## Results for films with (010) faces: surface energy and ionisation energy

The following table gives 16 films with (010) faces together with their surface energy and ionisation energy, as obtained from PBE calculations run in Quantum ESPRESSO 7.5.

```
crystal          crystal structure    film  surface energy (J/m²)  ionisation energy (eV)
Y2ScInN4(010)                   Cm   8.4 Å                  1.996                   3.432
ScInN2(010)                   Cmmm  18.3 Å                  0.903                   3.846
Sc5InN6(010)                  Cmmm  13.7 Å                  1.152                   3.923
GeSnSb2Te5(010)                 Cm   6.2 Å                  0.082                   4.531
B2AsN(010)                      Cm   7.0 Å                 −0.370                   4.866
Cu2SnS3(010)                    Cc   5.8 Å                  0.382                   4.919
ScAl2GaN4(010)                  Cm   8.1 Å                  1.556                   4.949
Al2GaAs2P(010)                Imm2  12.0 Å                  0.732                   5.252
Al2GaInN4(010)                  Cm   4.9 Å                  1.755                   5.279
Zn4TeSeS2(010)                  Cm   8.1 Å                  0.272                   5.713
La2MgTiO6(010)              P2_1/c   8.5 Å                  0.996                   5.720
PbSO3(010)                  P2_1/m   8.1 Å                  0.336                   6.067
Sc2Se3(010)                   Pnma   3.8 Å                  0.229                   6.246
AlInO3(010)                     Cc  12.3 Å                  1.149                   6.506
SiO2(010)                       Cc   8.8 Å                  1.723                   6.616
HfGeO4(010)                   Cmmm  10.0 Å                  1.194                   6.944
```

Of all the crystals in the table, Y2ScInN4(010) has the highest surface energy, at 1.996 J/m², and B2AsN(010) the lowest surface energy, at −0.370 J/m². In this table the surface energy and the ionisation energy show no clear relation to each other. Compare Sc5InN6(010) and AlInO3(010). Their surface energy is very similar, 1.152 J/m² against 1.149 J/m², while the ionisation energy is 3.923 eV for Sc5InN6(010) and 6.506 eV for AlInO3(010). The 5 crystals that contain indium have a mean surface energy of 1.391 J/m², while the rest average 0.648 J/m².